Calculations with PET-OMat-S, run in UPET, provide the formation energy and longitudinal speed of sound of the 14 crystals that contain antimony listed below.

```
crystal                formation energy (eV/atom)  longitudinal speed of sound (km/s)
Al3GaSbAs3 (Amm2)                         -0.3327                                5.08
Ti3Nb3SnSb (R3)                           -0.3045                                4.87
ZnSiSbAs (C2)                             -0.0486                                4.55
FeNiSb (half-Heusler)                      0.0210                                4.39
Al5Ga6InSb9As3 (Cm)                       -0.1885                                4.27
Hf3Nb3SnSb (R3)                           -0.2182                                4.04
Ga5Sb4As (R3m)                            -0.1614                                4.03
GaIn3Sb2AsP (Pm)                          -0.1655                                3.93
In4SbAs2P (P-42m)                         -0.1783                                3.89
In3SbAsP (Imm2)                           -0.1628                                3.85
Ga3InSb4 (I-42m)                          -0.1244                                3.72
Ba2Mg4Pb3Sb (P-4m2)                       -0.4223                                3.08
PdBiSb (P-1)                              -0.2274                                2.79
Na4Au2SbAs (Amm2)                         -0.4778                                2.68
```

The formation energy and the longitudinal speed of sound show no evident connection across these crystals. The extremes of the formation energy in this set are FeNiSb, at 0.0210 eV/atom, and Na4Au2SbAs, at -0.4778 eV/atom, the former being the highest and the latter the lowest. Such calculations leave open whether every crystal listed can be made. Some exist only on paper.